Here you find calculated formation energy, effective hole mass, minimum direct gap and mean nearest-neighbour distance for 13 crystals of space group R3m. The method is r2SCAN, and the program is the unnamed code.

| crystal | formation energy (eV/atom) | hole mass (mₑ) | minimum direct gap (eV) | mean nearest-neighbour distance (Å) |
|---|---|---|---|---|
| Al3Ga4Sb7 | −0.243 | 0.1 | 0.74 | 2.6598 |
| InBSbP | 0.028 | 0.2 | 0.80 | 2.1995 |
| Si7Sn3 | 0.156 | 0.2 | 0.37 | 2.4494 |
| Zn5Te4Se | −0.603 | 0.2 | 1.18 | 2.5862 |
| Zn5Te2Se3 | −0.705 | 0.3 | 1.04 | 2.4891 |
| Al4CdAs4Se | −0.648 | 0.3 | 2.07 | 2.4654 |
| ZnAlPSe | −0.789 | 0.3 | 2.64 | 2.3709 |
| Al3B2AsP4 | −0.286 | 0.4 | 1.01 | 2.1686 |
| YSc2In2N5 | −1.204 | 0.4 | 2.09 | 2.3002 |
| YSc2Al2N5 | −1.687 | 0.4 | 1.70 | 2.1779 |
| YSc2Ga2N5 | −1.258 | 0.7 | 1.82 | 2.2147 |
| Cs4CdAsP | −0.516 | 1.4 | 1.21 | 3.1320 |
| K4CdAsP | −0.513 | 2.2 | 1.15 | 2.9476 |

Of all crystals in the table, ZnAlPSe has the largest minimum direct gap (2.64 eV). Si7Sn3 has the smallest minimum direct gap (0.37 eV). Crystals with a larger minimum direct gap tend to have a lower formation energy. Not all crystals follow it. ZnAlPSe has a larger minimum direct gap than YSc2Al2N5, 2.64 eV versus 1.70 eV. Its formation energy, however, is higher: −0.789 eV/atom versus −1.687 eV/atom. Take the 3 crystals that contain yttrium. On average, their minimum direct gap is 1.87 eV. The other crystals average 1.22 eV. Going down a group gives this series: YSc2Al2N5 1.70 eV, YSc2Ga2N5 1.82 eV, YSc2In2N5 2.09 eV. The minimum direct gap grows with every step.